This page collects calculated elastic constant C12, elastic constant C13, Debye temperature and elastic constant C11 for 6 crystals of space group R3m. The calculations used HSE06 in the unnamed code.

| crystal | C12 (GPa) | C13 (GPa) | elastic Debye temperature (K) | C11 (GPa) |
|---|---|---|---|---|
| Ti7NbC4 | 105.6 | 71.80 | 542.3 | 295.8 |
| ZnS | 55.8 | 43.08 | 356.6 | 124.0 |
| GaIn3Sb2P2 | 35.1 | 30.11 | 264.1 | 103.2 |
| CdTe | 31.6 | 25.69 | 163.6 | 60.4 |
| ZnTe | 33.9 | 25.22 | 225.0 | 81.9 |
| MgTe | 29.9 | 24.99 | 194.8 | 56.3 |

The highest Debye temperature in the table belongs to Ti7NbC4, at 542.3 K. The lowest belongs to CdTe, at 163.6 K. On the whole, the elastic constant C12 is higher in crystals whose Debye temperature is higher. Compare MgTe (Debye temperature 194.8 K, elastic constant C12 29.9 GPa) with CdTe (Debye temperature 163.6 K, elastic constant C12 31.6 GPa). Here the crystal with the higher Debye temperature has the lower elastic constant C12. 3 crystals in the table contain tellurium. Their mean Debye temperature is 194.5 K, compared with 387.7 K for the remaining ones.